The table below lists the formation energy, effective electron mass, volume per atom and minimum direct gap of 12 crystals of four elements. All values were calculated with AM05 in SIESTA 5.4.2.

```
crystal     structure  formation energy (eV/atom)  electron mass (mₑ)  volume per atom (Å³)  minimum direct gap (eV)
NaAlCd2Te4      I-42m                       −0.47                0.13                  34.2                     1.27
LiAlCd2Te4      I-42m                       −0.50                0.14                  32.1                     1.69
MgCd2HgSe4         Cm                       −0.67                0.08                  28.8                     0.70
AlGa3SbAs3         Cm                       −0.29                0.04                  24.7                     0.35
Na2AlGaS4         I-4                       −1.13                0.30                  22.9                     3.17
SrLuCuS3         Cmcm                       −1.73                0.57                  20.5                     1.42
Mg2ZrSnO6      P4/mmm                       −2.03                0.26                  13.3                     0.97
TiSnPb2O6       Fm-3m                       −1.83                0.30                  13.0                     2.49
TaAg2SbO6         R-3                       −1.40                0.51                  12.1                     1.40
ScGaCu2O4       P-3m1                       −1.87                0.46                  11.9                     1.49
Li2TaSbO6         R-3                       −2.11                0.64                  10.8                     3.08
AlGaCu2O4       P-3m1                       −1.71                0.51                  10.5                     2.05
```

The highest formation energy in this set belongs to AlGa3SbAs3 (−0.29 eV/atom) and the lowest to Li2TaSbO6 (−2.11 eV/atom). As a rule, where the formation energy is higher, the volume per atom is larger too. The formation energy of AlGaCu2O4 is higher than that of Mg2ZrSnO6, −1.71 eV/atom compared with −2.03 eV/atom, and still its volume per atom is smaller: 10.5 Å³ for AlGaCu2O4, 13.3 Å³ for Mg2ZrSnO6. The 6 crystals that contain oxygen have a mean formation energy of −1.82 eV/atom, the others one of −0.80 eV/atom. SrLuCuS3 and AlGaCu2O4 have nearly the same formation energy, −1.73 eV/atom and −1.71 eV/atom, but clearly different volume per atom: 20.5 Å³ against 10.5 Å³.